The maximum shift of a host atom, density of states near the Fermi level, defect formation energy and outward shift of the neighbours of 8 point defects in crystals that contain ruthenium were calculated with LDA in VASP, and the results are collected in the following table.

| crystal | crystal structure | defect | max. shift of a host atom (Å) | DOS within 0.4 eV of the Fermi level (states/eV per atom) | defect formation energy (eV) | mean outward shift of neighbours (Å) |
|---|---|---|---|---|---|---|
| Al6NiRu | P-6m2 | Ni-on-Al antisite (next to 7 Al, 1 Ni and 3 Ru), cell of 32 atoms | 0.294 | 0.25 | −1.04 | −0.096 |
| NiRu | R-3m | Ni-on-Ru antisite, cell of 32 atoms | 0.037 | 1.39 | −0.70 | −0.020 |
| AlRu3 | Fm-3m | Ru vacancy (next to 8 Ru), cell of 31 atoms | 0.048 | 1.17 | 1.14 | 0.004 |
| TaNbRu6 | P4/mmm | Ru-on-Ta antisite, cell of 32 atoms | 0.062 | 1.02 | 1.18 | −0.056 |
| Ti2NiRuSi2 | R-3m | Si-on-Ni antisite, cell of 24 atoms | 0.159 | 0.55 | 1.27 | 0.101 |
| CoIrRu | P3m1 | Ir vacancy, cell of 26 atoms | 0.063 | 1.36 | 2.49 | −0.022 |
| Ti2TaRu3 | P4/mmm | Ru-on-Ti antisite, cell of 24 atoms | 0.196 | 0.70 | 2.73 | 0.073 |
| SrRuO3 | Cmcm | O vacancy (5-fold site), cell of 29 atoms | 0.117 | 0.60 | 4.22 | −0.029 |

Maximum shift of a host atom and density of states near the Fermi level are negatively correlated in this set: crystals whose maximum shift of a host atom is larger mostly have a lower density of states near the Fermi level. One exception concerns the Ir vacancy in CoIrRu and the Ru vacancy in AlRu3. The maximum shift of a host atom is larger for the Ir vacancy in CoIrRu (0.063 Å) than for the Ru vacancy in AlRu3 (0.048 Å), whereas the density of states near the Fermi level is higher for the Ir vacancy in CoIrRu (1.36 states/eV per atom) than for the Ru vacancy in AlRu3 (1.17 states/eV per atom). With 0.294 Å, the Ni-on-Al antisite in Al6NiRu has the largest maximum shift of a host atom of all entries, whereas the maximum shift of a host atom of the Ni-on-Ru antisite in NiRu, 0.037 Å, is the smallest.